The mean nearest-neighbour distance and formation energy in the following table were computed in VASP 6.6.1 with PBEsol, for 13 crystals of three elements. The mean atomic mass column does not come from the calculations but from the chemical formula.

```
crystal            mean atomic mass (u)  mean nearest-neighbour distance (Å)  formation energy (eV/atom)
Ge5Sn2Pb (P3m1)                     101                                 2.58                       0.161
Nb4Cu3Ir (P4/mmm)                    94                                 2.73                      −0.093
Al6Sb5As (Cm)                        70                                 2.60                      −0.148
Fe2CoPt5 (P4/mmm)                   143                                 2.67                      −0.162
CoNiGe4 (R-3m)                       68                                 2.42                      −0.234
Ga5SbAs4 (I-4m2)                     77                                 2.48                      −0.257
CsW2P2 (I4/mmm)                     113                                 2.71                      −0.266
ScVGe4 (F222)                        64                                 2.63                      −0.365
Ni6SiGe2 (P-6)                       58                                 2.34                      −0.444
Al3CdPd2 (Fmm2)                      68                                 2.61                      −0.459
CaAuAs (P6_3mc)                     104                                 2.74                      −0.886
BeCd3O4 (P3m1)                       51                                 1.97                      −1.240
Cs2IBr (Heusler)                    118                                 3.81                      −1.785
```

Comparing the mean atomic mass with the formation energy, there is no clear relation between them for this set of crystals. Ge5Sn2Pb has the highest formation energy in the table, 0.161 eV/atom, and Cs2IBr the lowest, −1.785 eV/atom.